The table lists the electron affinity, minimum direct gap and ionisation energy of 7 sheets that contain tellurium, all calculated with r2SCAN in GPAW 26.7.0. The crystal structures had been relaxed with PBEsol before these calculations.

| crystal | electron affinity (eV) | minimum direct gap (eV) | ionisation energy (eV) |
|---|---|---|---|
| Zr2TeSe2S | 5.112 | 0.355 | 5.30 |
| Hf2TeSeS2 | 4.841 | 0.575 | 4.97 |
| Sc2PbTe4 | 4.575 | 1.500 | 5.62 |
| BiSbTe3 | 4.195 | 1.145 | 5.26 |
| Sb2Te3 | 3.999 | 0.950 | 4.95 |
| MoTe2 | 3.718 | 1.281 | 5.00 |
| InTe | 3.666 | 2.030 | 5.24 |

There is a tendency for the minimum direct gap to be smaller in crystals whose electron affinity is larger. The tendency does not hold for Sc2PbTe4 and Sb2Te3. The electron affinity of Sc2PbTe4 is larger (4.575 eV against 3.999 eV), but its minimum direct gap is larger (1.500 eV against 0.950 eV). The electron affinity ranges from 3.666 eV for InTe to 5.112 eV for Zr2TeSe2S. Nearly the same electron affinity does not mean the same minimum direct gap, as MoTe2 (3.718 eV, 1.281 eV) and InTe (3.666 eV, 2.030 eV) show.